Results for films with (010) faces: work function and density of states near the Fermi level

The table lists work function and density of states near the Fermi level for 7 films with (010) faces. I calculated every value with r2SCAN+rVV10, running the unnamed code. These calculations start from structures that had already been relaxed with PBE.

| crystal | crystal structure | film | work function (eV) | DOS within 0.2 eV of the Fermi level (states/eV per atom) |
|---|---|---|---|---|
| Pt3Te2Se4(010) | C2/m | 3.9 Å | 5.4 | 0.16 |
| Ni3RuN(010) | C2/m | 11.8 Å | 5.0 | 0.90 |
| NiPtRu2(010) | C2/m | 4.0 Å | 4.9 | 2.01 |
| Fe3CoNiPd(010) | Amm2 | 3.7 Å | 4.5 | 0.74 |
| Ni2SiGe(010) | Pmc2_1 | 11.5 Å | 4.5 | 0.50 |
| Fe2CoNi(010) | Cm | 5.0 Å | 4.3 | 0.80 |
| NbSn2(010) | Fddd | 7.4 Å | 4.2 | 0.59 |

In terms of work function, the range runs from 4.2 eV for NbSn2(010) up to 5.4 eV for Pt3Te2Se4(010). I can't see any clear relation between the density of states near the Fermi level and the work function in this table.